Calculated elastic constant C13, formation energy and longitudinal speed of sound of crystals of space group R3c that contain sulfur

Calculations with PBEsol in VASP provided the elastic constant C13, formation energy and longitudinal speed of sound for the 6 crystals of space group R3c that contain sulfur in the following table. Unlike the other columns, the mean atomic mass follows from the formula alone and was not calculated.

| crystal | C13 (GPa) | mean atomic mass (u) | formation energy (eV/atom) | longitudinal speed of sound (km/s) |
|---|---|---|---|---|
| AlInS3 | 51.8 | 47.6 | -0.814 | 5.848 |
| GaInS3 | 49.6 | 56.1 | -0.555 | 4.984 |
| AlGaS3 | 56.5 | 38.6 | -0.834 | 6.582 |
| Na3AsS3 | 15.9 | 34.3 | -0.848 | 4.010 |
| Au3PS3 | 31.1 | 102.6 | -0.049 | 2.353 |
| Au3AsS3 | 32.6 | 108.9 | -0.062 | 2.420 |

Of all entries, AlGaS3 has the highest elastic constant C13 (56.5 GPa) and Na3AsS3 the lowest (15.9 GPa). On the whole, the longitudinal speed of sound follows the elastic constant C13, with a higher elastic constant C13 usually accompanied by a higher longitudinal speed of sound. One case against the tendency: Au3PS3, with a higher elastic constant C13 than Na3AsS3 (31.1 GPa against 15.9 GPa), has a longitudinal speed of sound of 2.353 km/s, which is lower than the 4.010 km/s of Na3AsS3.